Data on point defects in crystals that contain phosphorus: maximum shift of a host atom and defect formation energy

The maximum shift of a host atom and defect formation energy of the 8 point defects in crystals that contain phosphorus in the following table are calculated values, obtained with PBEsol as implemented in VASP 6.6.1.

| crystal | crystal structure | defect | max. shift of a host atom (Å) | defect formation energy (eV) |
|---|---|---|---|---|
| In4As3P | R3m | In vacancy (site 3 of 4), cell of 31 atoms | 0.5 | 3.75 |
| InCuSn2P4 | I-4 | Sn-on-Cu antisite, cell of 32 atoms | 0.3 | 2.63 |
| Ga2AsP | R3m | Ga-on-P antisite, cell of 28 atoms | 0.1 | 2.34 |
| Mg4PbAs2P2 | P4/mmm | Pb vacancy, cell of 35 atoms | 0.3 | 2.28 |
| Al2PN | R3m | Al interstitial, cell of 29 atoms | 0.7 | 1.77 |
| Ga2InP3 | I-4m2 | H interstitial, cell of 31 atoms | 0.5 | 1.72 |
| SrSnP | P4/nmm | Sn interstitial, cell of 25 atoms | 1.3 | 1.54 |
| GaInSbP | R3m | Ga-on-In antisite, −0.75% biaxial strain in the (0001) plane, cell of 28 atoms | 0.1 | -0.10 |

- Of all the crystals in the table, the In vacancy in In4As3P shows the highest defect formation energy (3.75 eV) and the Ga-on-In antisite in GaInSbP the lowest (-0.10 eV).
- No consistent pattern links the defect formation energy to the maximum shift of a host atom among the crystals listed.
- Averaged over the 3 entries that contain arsenic, the defect formation energy is 2.79 eV, compared with 1.51 eV for the rest.

Each defect is taken as neutral, and its energy is referred to the pure elements as the source and sink of atoms.